### Table of density, volume per atom and formation energy: crystals that contain hafnium

Below are density, volume per atom and formation energy for 18 crystals that contain hafnium. The values come from PBEsol calculations run in Quantum ESPRESSO 7.5. No calculation went into the mean atomic mass. It is taken from the formula.

```
crystal                     density (g/cm³)  volume per atom (Å³)  mean atomic mass (u)  formation energy (eV/atom)
HfInAu2 (Heusler)                    15.285                 18.67                 171.8                      -0.444
HfTi (P4/mmm)                         9.812                 19.15                 113.2                       0.091
SrHfSe3 (cubic perovskite)            6.095                 27.41                 100.6                      -1.427
HfTiZnPd (P4mm)                      10.157                 16.27                  99.5                      -0.389
Hf5TiMo2N4 (C2)                      11.710                 14.04                  99.0                      -1.143
ZrHfSe4 (P-4m2)                       7.003                 23.14                  97.6                      -1.080
Hf5NbN6 (C2/m)                       13.168                 11.24                  89.1                      -1.836
HfCoCu2Se4 (I-42m)                    6.537                 21.61                  85.0                      -0.369
HfTaNbC3 (Imm2)                      11.917                 11.34                  81.4                      -0.800
ZrHfRu2N4 (P2/m)                     10.645                 10.29                  66.0                      -0.908
HfMo5N6 (C2/m)                       10.207                 10.06                  61.9                      -0.803
Ba4HfTi2SnO12 (I4/mmm)                7.061                 13.34                  56.7                      -3.039
ZrHfO4 (Pmmm)                         7.386                 12.50                  55.6                      -3.515
HfTi3Si4 (Pm)                         5.982                 15.07                  54.3                      -0.858
ZrHfTi2Nb2N6 (P3m1)                   8.405                 10.46                  52.9                      -1.699
ZrHfTi4N6 (C2/m)                      7.441                 10.14                  45.4                      -1.919
SrHfAl2O6 (R32)                       6.803                 10.16                  41.6                      -3.115
HfSi2N4 (Cc)                          6.484                 10.64                  41.5                      -1.271
```

Mostly, the volume per atom is larger in crystals whose mean atomic mass is higher. Hf5NbN6 and HfTi3Si4 go against this. Hf5NbN6 has the higher mean atomic mass (89.1 u against 54.3 u), yet its volume per atom is smaller: 11.24 Å³ against 15.07 Å³.

Of all entries, SrHfSe3 shows the largest volume per atom (27.41 Å³) and HfMo5N6 the smallest (10.06 Å³). Of the crystals listed, 3 contain selenium. For them the volume per atom averages 24.05 Å³. The remaining crystals average 12.89 Å³. With mean atomic mass values of 100.6 u and 99.5 u, SrHfSe3 and HfTiZnPd are almost alike. In volume per atom they are not: 27.41 Å³ against 16.27 Å³.

These results say nothing about whether each crystal can be made. A few exist only on paper.